## Ionisation energy, electron affinity and band gap of films that contain indium

The table lists the ionisation energy, electron affinity and band gap of 8 films that contain indium, calculated with rev-vdW-DF2 in VASP. The geometries come from an earlier relaxation with PBE.

```json
[
  {"crystal": "AlIn2AsP2(11-20)", "crystal structure": "P3m1", "film": "8.3 Å", "ionisation energy (eV)": 5.5, "electron affinity (eV)": 4.194, "band gap (eV)": 1.3},
  {"crystal": "In2SbAs(100)", "crystal structure": "Pmn2_1", "film": "4.5 Å", "ionisation energy (eV)": 5.1, "electron affinity (eV)": 3.962, "band gap (eV)": 1.1},
  {"crystal": "InAs(11-20)", "crystal structure": "wurtzite", "film": "8.7 Å", "ionisation energy (eV)": 5.2, "electron affinity (eV)": 4.353, "band gap (eV)": 0.9},
  {"crystal": "In2CS(11-20)", "crystal structure": "R3m", "film": "7.7 Å", "ionisation energy (eV)": 5.1, "electron affinity (eV)": 4.637, "band gap (eV)": 0.5},
  {"crystal": "Sc2InN3(001)", "crystal structure": "Immm", "film": "19.4 Å", "ionisation energy (eV)": 4.0, "electron affinity (eV)": 3.571, "band gap (eV)": 0.5},
  {"crystal": "InN(10-10)", "crystal structure": "wurtzite", "film": "9.3 Å", "ionisation energy (eV)": 5.4, "electron affinity (eV)": 5.087, "band gap (eV)": 0.3},
  {"crystal": "LiInTe2(110)", "crystal structure": "I-42d", "film": "9.2 Å", "ionisation energy (eV)": 5.7, "electron affinity (eV)": 4.161, "band gap (eV)": 1.6},
  {"crystal": "In2O3(0001)", "crystal structure": "R-3c", "film": "9.8 Å", "ionisation energy (eV)": 6.7, "electron affinity (eV)": 5.351, "band gap (eV)": 1.3}
]
```

As a rule, the crystals with the higher ionisation energy are also those whose band gap is larger. InN(10-10) and In2SbAs(100) go against this tendency. The ionisation energy of InN(10-10) is higher (5.4 eV against 5.1 eV), while its band gap is smaller: 0.3 eV against 1.1 eV. With 5.5 eV and 5.4 eV, AlIn2AsP2(11-20) and InN(10-10) are nearly matched in ionisation energy. In band gap, however, they differ clearly: 1.3 eV for AlIn2AsP2(11-20) and 0.3 eV for InN(10-10).